Calculated quantities: minimum direct gaps. Set: 8 crystals that contain aluminium. Method: MS2. Program: VASP 6.6.1. The geometries are those obtained from an earlier relaxation with r2SCAN. Unlike the other quantities, the mean atomic mass requires no calculation of the crystal. It is fixed by the formula.

| crystal | minimum direct gap (eV) | mean atomic mass (u) |
|---|---|---|
| Al3InSb4 (I-42m) | 1.5 | 85.35 |
| AlInAs2 (P3m1) | 1.0 | 72.91 |
| Al3InAs4 (I-42m) | 1.8 | 61.93 |
| Lu2YAlO6 (R-3) | 4.2 | 56.18 |
| Al3InP4 (I-42m) | 2.1 | 39.96 |
| LaYAl2O6 (P4/mmm) | 3.8 | 37.78 |
| MgAl2Ga2CdO8 (Imm2) | 3.1 | 32.72 |
| Al2O3 (C2/m) | 5.4 | 20.39 |

Of all entries, Al2O3 has the largest minimum direct gap, 5.4 eV, and AlInAs2 the smallest, 1.0 eV. Mean atomic mass and minimum direct gap tend to move in opposite directions in this table. The tendency does not hold for Lu2YAlO6 compared with MgAl2Ga2CdO8. Although the mean atomic mass of Lu2YAlO6 is higher (56.18 u against 32.72 u), its minimum direct gap, 4.2 eV, is larger than the 3.1 eV of MgAl2Ga2CdO8. The minimum direct gap falls step by step along Al3InP4 2.1 eV, Al3InAs4 1.8 eV, Al3InSb4 1.5 eV, where only one element changes, each time to the element below it in the same group.